### Table: formation energy, volume per atom and density of states near the Fermi level of crystals of space group Pm

Listed below are the formation energy, volume per atom and density of states near the Fermi level of 7 crystals of space group Pm, as calculated with rVV10 in the unnamed code.

```
crystal       formation energy (eV/atom)  volume per atom (Å³)  DOS within 0.2 eV of the Fermi level (states/eV per atom)
NbMoSeS3                           -0.98                19.814                                                       0.52
HfTiTe6                            -0.49                29.382                                                       0.34
NbW2CN2                            -0.40                11.552                                                       0.36
MoSnSeS3                           -0.39                22.557                                                       0.45
CdSnTeSe                           -0.36                29.558                                                       0.13
ZnSnTeSe                           -0.34                30.134                                                       0.14
Cu2Ge2TeSe2S                       -0.13                21.067                                                       0.47
```

The density of states near the Fermi level and the volume per atom tend to move in opposite directions: where the density of states near the Fermi level is higher, the volume per atom is usually smaller. This does not hold for Cu2Ge2TeSe2S and NbW2CN2. The density of states near the Fermi level of Cu2Ge2TeSe2S is higher (0.47 states/eV per atom against 0.36 states/eV per atom), but its volume per atom of 21.067 Å³ is larger than the 11.552 Å³ of NbW2CN2. The density of states near the Fermi level is highest for NbMoSeS3 (0.52 states/eV per atom) and lowest for CdSnTeSe (0.13 states/eV per atom). If you take only the 3 crystals that contain sulfur, the mean density of states near the Fermi level is 0.48 states/eV per atom, compared with 0.24 states/eV per atom for the rest.